# Formation energy and mean nearest-neighbour distance for a set of crystals that contain silicon

For this exercise I calculated the formation energy and mean nearest-neighbour distance of 11 crystals that contain silicon with SevenNet-0, running SevenNet, and collected the results in the table below. The mean atomic mass column is taken from the formula, not from the calculations.

```
crystal,structure,formation energy (eV/atom),mean nearest-neighbour distance (Å),mean atomic mass (u)
SiGeSn2,Pm,0.103,2.55,84.5
Si3Ge4Sn,Amm2,0.027,2.45,61.7
Si5SnC6,C2,-0.070,1.92,27.6
SiGe5N8,F-43m,-0.129,1.90,35.9
HfSi5C6,P3m1,-0.225,1.91,32.6
Hf2TiSi3C6,P31m,-0.246,1.93,46.8
Ni2CuSi,Heusler,-0.349,2.43,52.3
Si3GeO8,P-4m2,-2.506,1.62,23.7
SiO2,Fd-3m,-2.834,1.61,20.0
Al2SiO5,Cmcm,-2.871,1.79,20.3
ZrSiO4,I4_1/a,-3.048,1.75,30.6
```

Of all entries, SiGeSn2 has the largest mean nearest-neighbour distance, at 2.55 Å, and SiO2 the smallest, at 1.61 Å. As a rule, where the mean atomic mass is higher, the mean nearest-neighbour distance is larger too. Compare SiGe5N8 with Si5SnC6: with mean atomic mass values of 35.9 u and 27.6 u, the mean atomic mass of SiGe5N8 is higher. Its mean nearest-neighbour distance, however, is smaller, at 1.90 Å against 1.92 Å.